# Crystals of space group F-43m that contain oxygen: volume per atom and shear modulus

Listed here are 8 crystals of space group F-43m that contain oxygen with their volume per atom and shear modulus, as calculated with AM05 in SIESTA 5.4.2.

| crystal | volume per atom (Å³) | shear modulus (GPa) |
|---|---|---|
| TiSiO4 | 20.710 | 25.6 |
| CsLiMoO4 | 21.433 | 8.8 |
| MgZnIn4O8 | 13.067 | 56.8 |
| CsLiWO4 | 21.507 | 9.0 |
| RbIO4 | 25.298 | 3.1 |
| CsLiCrO4 | 19.201 | 7.4 |
| SiCO4 | 13.609 | 60.4 |
| SiGeO4 | 19.367 | 36.9 |

A larger volume per atom mostly goes with a lower shear modulus in this table. The shear modulus of TiSiO4 is higher than that of CsLiCrO4 (25.6 GPa against 7.4 GPa), even though TiSiO4 has the larger volume per atom (20.710 Å³ against 19.201 Å³).